For 16 crystals that contain yttrium, the formation energy, effective electron mass and band gap given below were computed with SIESTA at the vdW-DF-cx level.

| crystal | formation energy (eV/atom) | electron mass (mₑ) | band gap (eV) |
|---|---|---|---|
| LaYCl6 (P-6) | -2.61 | 4.445 | 3.9 |
| LaY3I4O4 (I4mm) | -3.10 | 1.422 | 3.3 |
| LaYAg2W4O16 (C2) | -2.44 | 1.231 | 2.7 |
| La3YI4O4 (I4mm) | -3.10 | 0.916 | 3.3 |
| LaYAl2S6 (R32) | -1.84 | 0.782 | 1.3 |
| LaYAl2Se6 (R32) | -1.37 | 0.734 | 0.7 |
| YAlO3 (R32) | -3.34 | 0.467 | 4.0 |
| LuYO3 (R32) | -3.77 | 0.435 | 4.2 |
| YScIn2N4 (R3m) | -1.13 | 0.355 | 1.1 |
| CsYHgS3 (Cmcm) | -1.63 | 0.326 | 2.1 |
| YInO3 (R32) | -2.73 | 0.317 | 2.4 |
| Cs2Y2Hg2SeS5 (Amm2) | -1.59 | 0.300 | 2.0 |
| Cs2Y2Hg2Se3S3 (Cm) | -1.52 | 0.265 | 1.7 |
| Cs2Y2Hg2Se5S (Amm2) | -1.47 | 0.249 | 1.6 |
| CsYHgSe3 (Cmcm) | -1.44 | 0.232 | 1.5 |
| Y2ScAlN4 (Cmmm) | -1.83 | 0.198 | 0.4 |

The highest formation energy in the table, -1.13 eV/atom, belongs to YScIn2N4, and the lowest, -3.77 eV/atom, to LuYO3. A larger band gap is, for the most part, accompanied by a lower formation energy. A counterexample is given by Cs2Y2Hg2Se5S and Y2ScAlN4. With a band gap of 1.6 eV, Cs2Y2Hg2Se5S exceeds Y2ScAlN4 (0.4 eV) in this respect, but its formation energy, -1.47 eV/atom, is higher than the -1.83 eV/atom found for Y2ScAlN4. Another deviation is found for Cs2Y2Hg2SeS5 relative to LaYAl2S6. Despite a larger band gap (2.0 eV versus 1.3 eV), Cs2Y2Hg2SeS5 has a formation energy of -1.59 eV/atom, which is higher than the -1.84 eV/atom obtained for LaYAl2S6. The mean formation energy is -3.08 eV/atom for the 6 crystals that contain oxygen and -1.64 eV/atom for all others.